## Crystals that contain germanium: formation energy and density

Calculated with PBEsol in VASP 6.6.1: formation energy and density of 10 crystals that contain germanium.

| crystal | structure | formation energy (eV/atom) | density (g/cm³) |
|---|---|---|---|
| Ge4C | I-4m2 | 0.42 | 5.624 |
| Si3Ge3Sb8 | Pm | 0.34 | 4.742 |
| ZrSi5Ge3C3 | Pm | 0.19 | 4.399 |
| Ge9Sn | Cm | 0.02 | 5.293 |
| TaNbW6Si6Ge2 | Fmm2 | 0.01 | 11.716 |
| PtGeSeS | P4mm | -0.10 | 8.907 |
| TaNb3Zn2Ge4Sb2 | I4mm | -0.12 | 8.681 |
| Ni5Ru3Si2Ge2 | P3m1 | -0.36 | 9.284 |
| Ni6Ir2Si7Ge | Pm | -0.59 | 8.249 |
| K2Ge2Br3Cl3 | P-4m2 | -1.23 | 3.190 |

Across these crystals, formation energy does not follow density in any clear way. The density ranges from 3.190 g/cm³ for K2Ge2Br3Cl3 to 11.716 g/cm³ for TaNbW6Si6Ge2.